**Comparing crystals with the fcc structure by density of states near the Fermi level, elastic constant C11 and elastic constant C12**

Here we collect 9 crystals with the fcc structure and their density of states near the Fermi level, elastic constant C11 and elastic constant C12. Every value was calculated with PBEsol, using CP2K.

```
crystal  DOS within 0.2 eV of the Fermi level (states/eV per atom)  C11 (GPa)  C12 (GPa)
Hf                                                           1.427     143.41      88.30
Au                                                           0.290     204.60     174.53
Li                                                           0.481      15.83      12.58
Sc                                                           1.842      74.57      45.44
Re                                                           0.845     590.65     295.41
Pt                                                           1.766     370.93     255.99
Zr                                                           1.413     114.69      85.59
Mn                                                           1.452     411.47     249.44
Zn                                                           0.316     133.36      67.09
```

There is a rough trend that the elastic constant C11 is higher where the elastic constant C12 is higher. Pt and Mn go the other way. Although the elastic constant C12 of Pt (255.99 GPa) is higher than that of Mn (249.44 GPa), the elastic constant C11 of Pt (370.93 GPa) is lower than that of Mn (411.47 GPa). The elastic constant C12 ranges from 12.58 GPa for Li up to 295.41 GPa for Re.